For 15 crystals that contain zinc, the mean nearest-neighbour distance and bulk modulus were calculated with r2SCAN using GPAW and are given below. Only the chemical formula is needed for the mean atomic mass, so it is not a result of the calculations.

| crystal | mean atomic mass (u) | mean nearest-neighbour distance (Å) | bulk modulus (GPa) |
|---|---|---|---|
| ZnO (zinc blende) | 41 | 1.969 | 153.28 |
| ZnBeGaCuS4 (I-4) | 42 | 2.196 | 87.99 |
| ZnS (wurtzite) | 49 | 2.328 | 79.67 |
| ZnGeP2 (I-42d) | 50 | 2.342 | 85.61 |
| ZnAlPSe (R3m) | 51 | 2.370 | 77.79 |
| Zn2GeSnAs4 (I-4) | 78 | 2.468 | 66.62 |
| Zn3HgSe4 (P3m1) | 89 | 2.474 | 59.56 |
| ZnCu (CsCl type) | 64 | 2.535 | 131.93 |
| LiZn2Rh (Heusler) | 60 | 2.588 | 114.14 |
| ZnTe (wurtzite) | 96 | 2.640 | 49.89 |
| Li2ZnGe (F-43m) | 38 | 2.648 | 54.20 |
| ZnCd2Te2Se (P3m1) | 104 | 2.654 | 46.88 |
| ZnCd2Te3 (P3m1) | 112 | 2.735 | 42.78 |
| ZnCd2Te3 (I-4m2) | 112 | 2.747 | 43.21 |
| YZn (R-3m) | 77 | 3.005 | 55.37 |

ZnO shows the highest bulk modulus in the table, 153.28 GPa, while ZnCd2Te3 (P3m1) shows the lowest, 42.78 GPa. As a tendency, the mean nearest-neighbour distance is smaller for the crystals with a higher bulk modulus. ZnCu does not follow this tendency: its bulk modulus is higher than that of ZnS (131.93 GPa compared with 79.67 GPa), yet its mean nearest-neighbour distance is larger (2.535 Å compared with 2.328 Å). ZnAlPSe and LiZn2Rh form another exception. Although LiZn2Rh has the higher bulk modulus of the two, at 114.14 GPa compared with 77.79 GPa, its mean nearest-neighbour distance of 2.588 Å is larger than the 2.370 Å of ZnAlPSe. Averaged over the 4 crystals that contain tellurium, the bulk modulus is 45.69 GPa, compared with 87.83 GPa for the rest.